# Crystals that contain germanium: mean nearest-neighbour distance, formation energy and density

The mean nearest-neighbour distance, formation energy and density given here for 14 crystals that contain germanium are computed values. They come from PBEsol calculations carried out with VASP. The mean atomic mass is not a calculated result. It follows directly from the chemical formula.

\begin{tabular}{lrrrrr}
\hline
crystal & structure & mean nearest-neighbour distance (Å) & formation energy (eV/atom) & density (g/cm³) & mean atomic mass (u) \\
\hline
GeSn2Te3 & P-3m1 & 3.06 & -0.214 & 6.552 & 115 \\
Zr4Ag4Si3Ge5 & I4mm & 2.70 & -0.456 & 7.505 & 78 \\
HfTi3Ge4 & Pmmm & 2.62 & -0.531 & 7.825 & 77 \\
Ga2Ni9Ge & P-3m1 & 2.49 & -0.330 & 9.326 & 62 \\
VNi2Pd3Si2Ge & Pm & 2.38 & -0.475 & 8.581 & 68 \\
Ni5PdGe3 & Amm2 & 2.37 & -0.361 & 9.381 & 69 \\
Si4Ge5C & R3m & 2.27 & 0.262 & 4.159 & 49 \\
Ag4SiGeS6 & P1 & 2.26 & -0.304 & 4.786 & 60 \\
Zr3GeO8 & P-4m2 & 2.01 & -2.958 & 6.031 & 40 \\
ZrTiGe2O6 & P4mm & 1.95 & -2.308 & 4.852 & 38 \\
TiGeO4 & P-42\_1m & 1.91 & -2.426 & 5.152 & 31 \\
Ge5SnN8 & Pm & 1.85 & -0.105 & 5.421 & 42 \\
HfW2GeO10 & Pmm2 & 1.85 & -2.244 & 7.371 & 56 \\
Li2Ge2O5 & Ccc2 & 1.78 & -1.935 & 3.496 & 27 \\
\hline
\end{tabular}

In this table, mean nearest-neighbour distance and mean atomic mass mostly rise together. A few crystals may depart from this. The trend does not hold for Zr3GeO8 and HfW2GeO10. Zr3GeO8 has a larger mean nearest-neighbour distance than HfW2GeO10 (2.01 Å and 1.85 Å). Its mean atomic mass of 40 u is still lower than the 56 u of HfW2GeO10. The mean nearest-neighbour distance of GeSn2Te3 is the largest in this set, at 3.06 Å. At the other end, Li2Ge2O5 has a mean nearest-neighbour distance of 1.78 Å.